Table of work function and density of states near the Fermi level for films with (11-20) faces

The table below holds work function and density of states near the Fermi level for 13 films with (11-20) faces. All values were calculated with r2SCAN using VASP. Before the runs, all structures had been relaxed with LDA.

```
crystal            crystal structure                   film  work function (eV)  DOS within 0.2 eV of the Fermi level (states/eV per atom)
Ti2CN(11-20)                    R-3m                  7.5 Å                 3.5                                                      0.341
NbAlN2(11-20)                  P-3m1                  4.3 Å                 3.6                                                      0.384
HfNbN2(11-20)                  P-3m1                  4.5 Å                 4.0                                                      0.603
LuAuGe(11-20)                 P6_3mc                  4.3 Å                 4.2                                                      0.354
TaNbN2(11-20)                  P-6m2                  8.8 Å                 4.4                                                      0.492
Al6NiRu(11-20)                 P-6m2                  8.4 Å                 4.5                                                      0.294
TaN(11-20)                   WC type                  5.8 Å                 4.5                                                      0.541
Ag2F(11-20)                CdI2 type                  5.8 Å                 4.5                                                      0.143
NiSnSb2(11-20)                   R3m                  6.3 Å                 4.5                                                      0.692
CoPdO2(11-20)                   R-3m                  5.6 Å                 4.8                                                      0.379
Ni2PdPtSi2(11-20)               P3m1                  7.7 Å                 4.8                                                      0.481
Ta3W2N5(11-20)                     –  7 Å, W at the surface                 4.9                                                      0.464
CrCuSe2(11-20)                   R3m                  3.6 Å                 5.0                                                      0.398
```

Checked work function against density of states near the Fermi level: no clear connection in these data. Range of density of states near the Fermi level: from 0.143 states/eV per atom for Ag2F(11-20) to 0.692 states/eV per atom for NiSnSb2(11-20).